# Calculated maximum gap near the Fermi level and change in volume per atom for point defects in crystals that contain lithium

For 8 point defects in crystals that contain lithium I calculated the maximum gap near the Fermi level and change in volume per atom with PBE, using Quantum ESPRESSO. The results are in the table.

```
crystal,crystal structure,defect,max. gap near the Fermi level (eV),change in volume (%)
KNaLi2Se2,P4mm,"25% P, +1% biaxial strain in the (001) plane",1.51,-0.038
Li2HfMoO6,R3,"W-doped, cell of 40 atoms",2.54,0.076
Li2TiMoO6,R3,12.5% Zn,2.49,0.358
Li2Se,antifluorite,"I-doped, cell of 48 atoms",2.72,2.197
LiNbO3,R-3,"Cd-doped, cell of 40 atoms",3.62,2.625
Li2TaNbO6,R3,"Cd-doped, cell of 40 atoms",3.10,2.974
NaLiTa2O6,R3,"Pb-doped, cell of 40 atoms",2.77,2.982
LiF,I4/mmm,"Hg-doped, +0.5% biaxial strain in the (001) plane, cell of 32 atoms",4.20,14.877
```

As a rule in this table, a larger change in volume per atom goes together with a larger maximum gap near the Fermi level. Pb-doped NaLiTa2O6 and Cd-doped LiNbO3 go against this. Pb-doped NaLiTa2O6 has the larger change in volume per atom of the two, 2.982 % compared with 2.625 %, but its maximum gap near the Fermi level, 2.77 eV, is smaller than the 3.62 eV of Cd-doped LiNbO3. I get the largest change in volume per atom for Hg-doped LiF, at 14.877 %, and the smallest change in volume per atom for KNaLi2Se2 with 25% P, at -0.038 %.